Fermi velocity, density of states near the Fermi level and mean nearest-neighbour distance for a set of crystals with the rock-salt structure

In the table below, 13 crystals with the rock-salt structure are listed together with their Fermi velocity, density of states near the Fermi level and mean nearest-neighbour distance, which were calculated with SCAN using GPAW 26.7.0.

| crystal | mean Fermi velocity (×10⁵ m/s) | DOS within 0.2 eV of the Fermi level (states/eV per atom) | mean nearest-neighbour distance (Å) |
|---|---|---|---|
| HfN | 11.2 | 0.3 | 2.254 |
| ZrN | 10.4 | 0.3 | 2.287 |
| AlAs | 7.7 | 0.4 | 2.628 |
| TiN | 7.4 | 0.4 | 2.117 |
| YS | 8.9 | 0.4 | 2.759 |
| InTe | 10.3 | 0.4 | 3.094 |
| ScS | 7.5 | 0.5 | 2.604 |
| GaAs | 9.8 | 0.5 | 2.661 |
| AgF | 1.6 | 0.5 | 2.457 |
| LaS | 7.5 | 0.5 | 2.943 |
| InAs | 8.5 | 0.5 | 2.832 |
| ScSe | 6.8 | 0.6 | 2.730 |
| VH | 2.9 | 0.8 | 1.963 |

The Fermi velocity ranges from 1.6 ×10⁵ m/s for AgF to 11.2 ×10⁵ m/s for HfN. A higher Fermi velocity tends to go with a lower density of states near the Fermi level in this table. This does not hold for GaAs and TiN. The Fermi velocity of GaAs is higher (9.8 ×10⁵ m/s against 7.4 ×10⁵ m/s), but its density of states near the Fermi level is higher (0.5 states/eV per atom against 0.4 states/eV per atom).